Using the unnamed code with r2SCAN, the work function and density of states near the Fermi level were calculated for 13 films that contain germanium, and the results are gathered in the table.

| crystal | crystal structure | film | work function (eV) | DOS within 0.2 eV of the Fermi level (states/eV per atom) |
|---|---|---|---|---|
| TiNiGe2(110) | Pmn2_1 | 9.8 Å | 4.521 | 0.6 |
| W2Si3Ge(010) | Amm2 | 6.9 Å | 4.326 | 0.6 |
| NbMo3Si2Ge2(100) | – | 10 Å, Nb at the surface | 3.862 | 0.6 |
| CoNi2PtSi2Ge2(001) | – | 9 Å, Pt at the surface | 4.738 | 0.4 |
| HfGe2(100) | – | 8 Å, Ge at the surface | 4.641 | 0.6 |
| W2SiGe(11-20) | P-6m2 | 6.3 Å | 4.364 | 0.3 |
| ThGe2(110) | I4_1/amd | 7.1 Å | 3.829 | 0.5 |
| WGe2(101) | I4/mmm | 15.3 Å | 4.937 | 0.4 |
| YRh2Ge2(100) | I4/mmm | 8.2 Å | 4.218 | 0.5 |
| Si3Ge2SnC2(11-20) | P3m1 | 5.4 Å | 4.820 | 0.3 |
| NiPdSiGe(010) | Pmn2_1 | 5.7 Å | 4.804 | 0.5 |
| Th2SiGe(010) | Pmc2_1 | 11.7 Å | 3.314 | 0.8 |
| Th3ScSi2Ge2(010) | – | 12 Å, Sc at the surface | 3.712 | 0.8 |

The largest work function in the table belongs to WGe2(101) (4.937 eV), and the smallest to Th2SiGe(010) (3.314 eV). Broadly, crystals with a higher density of states near the Fermi level tend to have a smaller work function. NiPdSiGe(010) does not fit this tendency: its density of states near the Fermi level is higher than that of W2SiGe(11-20) (0.5 states/eV per atom against 0.3 states/eV per atom), yet its work function is larger (4.804 eV against 4.364 eV). Splitting the table helps here: the 3 crystals that contain thorium average 3.618 eV in work function, the remaining ones 4.523 eV.